## Volume per atom, bulk modulus and Young's modulus in crystals of space group Pmm2 that contain germanium

Here we compare volume per atom, bulk modulus and Young's modulus for 18 crystals of space group Pmm2 that contain germanium. The values come from calculations with PET-MAD-S 1.6, run in UPET.

```json
[
  {"crystal": "TaW3Si3Ge", "volume per atom (Å³)": 15.02, "bulk modulus (GPa)": 196, "Young's modulus (GPa)": 164.7},
  {"crystal": "Si3GeSnC3", "volume per atom (Å³)": 13.51, "bulk modulus (GPa)": 151, "Young's modulus (GPa)": 233.7},
  {"crystal": "Ge5C3", "volume per atom (Å³)": 14.11, "bulk modulus (GPa)": 133, "Young's modulus (GPa)": 230.2},
  {"crystal": "Ti2V2Si3Ge", "volume per atom (Å³)": 14.24, "bulk modulus (GPa)": 130, "Young's modulus (GPa)": 172.4},
  {"crystal": "LaPt2SiGe", "volume per atom (Å³)": 18.87, "bulk modulus (GPa)": 121, "Young's modulus (GPa)": 104.7},
  {"crystal": "HfSi3Ge2C2", "volume per atom (Å³)": 16.00, "bulk modulus (GPa)": 117, "Young's modulus (GPa)": 104.2},
  {"crystal": "ZrHfTi2Ge4", "volume per atom (Å³)": 17.30, "bulk modulus (GPa)": 113, "Young's modulus (GPa)": 93.5},
  {"crystal": "LaGaPt2Ge", "volume per atom (Å³)": 19.46, "bulk modulus (GPa)": 111, "Young's modulus (GPa)": 59.6},
  {"crystal": "Si5Ge8Sn3", "volume per atom (Å³)": 23.98, "bulk modulus (GPa)": 66, "Young's modulus (GPa)": 96.3},
  {"crystal": "Si4Ge6SnPb", "volume per atom (Å³)": 23.95, "bulk modulus (GPa)": 66, "Young's modulus (GPa)": 94.9},
  {"crystal": "Si5Ge8Pb3", "volume per atom (Å³)": 24.99, "bulk modulus (GPa)": 61, "Young's modulus (GPa)": 82.5},
  {"crystal": "ZnGeSbP", "volume per atom (Å³)": 24.00, "bulk modulus (GPa)": 61, "Young's modulus (GPa)": 79.0},
  {"crystal": "BaLaAl2Ge2", "volume per atom (Å³)": 25.83, "bulk modulus (GPa)": 57, "Young's modulus (GPa)": 93.4},
  {"crystal": "KLaAl2Ge2", "volume per atom (Å³)": 25.09, "bulk modulus (GPa)": 56, "Young's modulus (GPa)": 94.1},
  {"crystal": "NaLaAl2Ge2", "volume per atom (Å³)": 23.71, "bulk modulus (GPa)": 54, "Young's modulus (GPa)": 83.7},
  {"crystal": "SiGeSn2", "volume per atom (Å³)": 27.99, "bulk modulus (GPa)": 54, "Young's modulus (GPa)": 72.7},
  {"crystal": "RbLaAl2Ge2", "volume per atom (Å³)": 26.02, "bulk modulus (GPa)": 53, "Young's modulus (GPa)": 87.4},
  {"crystal": "Si5Ge2Pb5", "volume per atom (Å³)": 28.79, "bulk modulus (GPa)": 53, "Young's modulus (GPa)": 57.2}
]
```

At the top of the range is Si3GeSnC3, with the highest Young's modulus: 233.7 GPa. At the bottom is Si5Ge2Pb5, with 57.2 GPa. Bulk modulus and Young's modulus tend to move together. Where the bulk modulus is higher, the Young's modulus is mostly higher.

Not every crystal fits. LaGaPt2Ge has a higher bulk modulus than KLaAl2Ge2 (111 GPa against 56 GPa), but a lower Young's modulus (59.6 GPa against 94.1 GPa). Split the table in two. The 3 crystals that contain carbon average 189.4 GPa in Young's modulus, the others 95.7 GPa.